### Computed mean nearest-neighbour distance and maximum zone-centre phonon frequency without LO shift for crystals of three elements

We calculated the mean nearest-neighbour distance and maximum zone-centre phonon frequency without LO shift of 11 crystals of three elements. The method was r2SCAN, and the runs were done in the unnamed code.

| crystal | structure | mean nearest-neighbour distance (Å) | max. phonon at Γ, no LO shift (cm⁻¹) |
|---|---|---|---|
| WMoSi | R3m | 2.6736 | 373.47 |
| MoSiGe | I4mm | 2.6146 | 366.10 |
| K3NbO8 | I-42m | 1.8310 | 911.57 |
| LaCuO2 | P6_3/mmc | 1.9578 | 709.50 |
| TlCuSe2 | I-42d | 2.4872 | 191.22 |
| GeSnO4 | P2/c | 1.9039 | 790.68 |
| GaInAs2 | P-4m2 | 2.5175 | 243.35 |
| AuBS2 | I-42d | 2.0918 | 619.58 |
| Ga3B2Sb5 | R3m | 2.4432 | 567.31 |
| Si3Ge4Sn | P-4m2 | 2.4407 | 398.48 |
| SrCaO4 | I422 | 1.8444 | 875.91 |

Now compare the mean nearest-neighbour distance with the maximum zone-centre phonon frequency without LO shift. Crystals whose mean nearest-neighbour distance is larger mostly have a lower maximum zone-centre phonon frequency without LO shift. This is a tendency, not a strict rule. Not every pair follows this. For WMoSi, the mean nearest-neighbour distance is 2.6736 Å, above the 2.4872 Å of TlCuSe2. But the maximum zone-centre phonon frequency without LO shift of WMoSi is 373.47 cm⁻¹, which is higher than the 191.22 cm⁻¹ of TlCuSe2. WMoSi has the largest mean nearest-neighbour distance here, 2.6736 Å. K3NbO8 has the smallest, 1.8310 Å.